We look at 10 crystals that contain germanium in this table. The columns hold the volume per atom and band gap. Every value was calculated with VASP using rVV10.

```
crystal            volume per atom (Å³)  band gap (eV)
CaMoGeO6 (P312)                   12.69            1.7
V3Ge (Pm-3n)                      13.76            0.0
SrMoGeO6 (P312)                   13.76            1.8
In2Ge2O5 (P-3m1)                  13.98            0.3
NiGe (Pnma)                       14.13            0.0
Ni11Ge2Te4 (P4mm)                 16.03            0.0
Ge2C (I-4m2)                      16.22            0.0
GeSe (R-3m)                       25.30            0.0
V2Ge2Te5 (P-3m1)                  27.30            0.0
GeI2 (R-3m)                       36.89            1.8
```

Look at the volume per atom and band gap columns side by side. No clear trend appears in this set.